Calculations with WC, run in SIESTA 5.4.2, gave the minimum direct gaps of 8 crystals that contain hafnium, which are listed in the table. The geometries came from an earlier relaxation with r2SCAN. No calculation was needed for the mean atomic mass, which followed from the formula.

```
crystal        structure  minimum direct gap (eV)  mean atomic mass (u)
Sc4HfSi2GeO14         Cm                      4.3                  32.3
HfAl4Si2GeO14         Cm                      3.8                  29.1
Zr3HfO8             C2/m                      3.6                  48.3
BaSrHf2O6          Fm-3m                      3.5                  67.8
HfSiSn2O8             P2                      2.4                  47.7
HfSn3O8             C222                      2.3                  55.2
ZrHfPb2O6          Fm-3m                      2.3                  78.0
HfCdO3            I4/mcm                      1.2                  67.8
```

Sc4HfSi2GeO14 gave the largest minimum direct gap of all the crystals listed (4.3 eV), and HfCdO3 gave the smallest minimum direct gap (1.2 eV). On the whole, the mean atomic mass was lower where the minimum direct gap was larger, although the tendency was not strict.

Comparing BaSrHf2O6 with HfSn3O8 went against the tendency: the minimum direct gap of BaSrHf2O6 was larger (3.5 eV against 2.3 eV), yet its mean atomic mass was higher (67.8 u against 55.2 u). We compared the 3 crystals that contain silicon with the rest: their mean minimum direct gap was 3.5 eV, compared with 2.6 eV for the others.